### Calculated band gap, density, formation energy and mean nearest-neighbour distance of crystals that contain indium

Calculated values of the band gap, density, formation energy and mean nearest-neighbour distance are reported for 10 crystals that contain indium. VASP was used throughout, with r2SCAN as the method.

```json
[
  {"crystal": "Ca4InBi (P4mm)", "band gap (eV)": 0.00, "density (g/cm³)": 4.0, "formation energy (eV/atom)": -0.628, "mean nearest-neighbour distance (Å)": 3.2544},
  {"crystal": "In2AuSb3 (P-3m1)", "band gap (eV)": 0.00, "density (g/cm³)": 8.2, "formation energy (eV/atom)": -0.053, "mean nearest-neighbour distance (Å)": 2.9066},
  {"crystal": "In3Bi2P (P3m1)", "band gap (eV)": 0.00, "density (g/cm³)": 6.5, "formation energy (eV/atom)": -0.093, "mean nearest-neighbour distance (Å)": 2.7388},
  {"crystal": "AlGa3InSb5 (R3m)", "band gap (eV)": 0.25, "density (g/cm³)": 5.3, "formation energy (eV/atom)": -0.220, "mean nearest-neighbour distance (Å)": 2.6741},
  {"crystal": "In3AgP2Te2 (P-4m2)", "band gap (eV)": 0.30, "density (g/cm³)": 5.4, "formation energy (eV/atom)": -0.346, "mean nearest-neighbour distance (Å)": 2.6534},
  {"crystal": "In4Ni7Au (P2/m)", "band gap (eV)": 0.00, "density (g/cm³)": 10.5, "formation energy (eV/atom)": -0.076, "mean nearest-neighbour distance (Å)": 2.5747},
  {"crystal": "In3AsP2 (Pmn2_1)", "band gap (eV)": 0.61, "density (g/cm³)": 5.0, "formation energy (eV/atom)": -0.373, "mean nearest-neighbour distance (Å)": 2.5694},
  {"crystal": "Al2In5Sb2P5 (R3m)", "band gap (eV)": 0.00, "density (g/cm³)": 4.6, "formation energy (eV/atom)": -0.341, "mean nearest-neighbour distance (Å)": 2.5150},
  {"crystal": "NaInO (P4_222)", "band gap (eV)": 0.00, "density (g/cm³)": 4.0, "formation energy (eV/atom)": -0.863, "mean nearest-neighbour distance (Å)": 2.1868},
  {"crystal": "Sc3Al3In5BN12 (P31m)", "band gap (eV)": 1.36, "density (g/cm³)": 5.2, "formation energy (eV/atom)": -0.887, "mean nearest-neighbour distance (Å)": 1.9296}
]
```

In most cases, the density is higher where the formation energy is higher. An exception is found for Ca4InBi and Sc3Al3In5BN12. The formation energy of Ca4InBi is higher (-0.628 eV/atom against -0.887 eV/atom), yet its density is lower (4.0 g/cm³ against 5.2 g/cm³). Among the crystals considered, In2AuSb3 has the highest formation energy, at -0.053 eV/atom, while the lowest formation energy, -0.887 eV/atom, is obtained for Sc3Al3In5BN12.